### Crystals that contain oxygen: calculated density and volume per atom

Using PET-OMAD-S in UPET 0.3.1, we computed the density and volume per atom of 18 crystals that contain oxygen. The table summarizes what came out. The mean atomic mass follows from the formula, so it does not depend on the method used.

| crystal | structure | density (g/cm³) | volume per atom (Å³) | mean atomic mass (u) |
|---|---|---|---|---|
| HfW3O8 | P2/m | 10.423 | 11.4 | 71.50 |
| Ba2NbBiO6 | P4/mmm | 7.168 | 15.6 | 67.25 |
| Hf2SnO6 | Immm | 9.840 | 10.7 | 63.52 |
| CuWO4 | P-1 | 7.818 | 11.0 | 51.90 |
| Ba2TiNbO6 | P4/mmm | 6.479 | 13.1 | 51.14 |
| BiPO4 | Cmcm | 6.303 | 13.3 | 50.66 |
| AgNbO3 | Cmcm | 6.930 | 11.9 | 49.75 |
| LiOsO3 | R-3c | 8.369 | 9.7 | 49.03 |
| AlGaIn2O4 | P-31m | 6.607 | 12.3 | 48.79 |
| KLaZrNbO6 | F-43m | 5.622 | 13.5 | 45.81 |
| SrZrO3 | Cmcm | 5.504 | 13.7 | 45.37 |
| KYNb2O6 | P4/mmm | 5.373 | 12.7 | 40.98 |
| Na4IrO4 | I4/m | 4.884 | 13.2 | 38.69 |
| GeO2 | P6_422 | 3.526 | 16.4 | 34.88 |
| Mg4WSiO8 | P3m1 | 4.652 | 11.1 | 31.22 |
| MgZnO2 | I4_1/amd | 5.293 | 9.5 | 30.42 |
| BaMgC2O6 | R-3c | 3.841 | 12.2 | 28.17 |
| Si3SnO8 | P2/m | 5.165 | 8.9 | 27.58 |

Of the crystals listed, GeO2 has the largest volume per atom (16.4 Å³) and Si3SnO8 has the smallest volume per atom (8.9 Å³). No clear trend links density to volume per atom in this set of crystals. Density follows directly from two numbers, the mean atomic mass and the volume per atom, as their ratio. Using u and Å³, the ratio times 1.6605 is the density in g/cm³. KYNb2O6 and MgZnO2 have nearly the same density (5.373 g/cm³ and 5.293 g/cm³), but clearly different volume per atom: 12.7 Å³ against 9.5 Å³.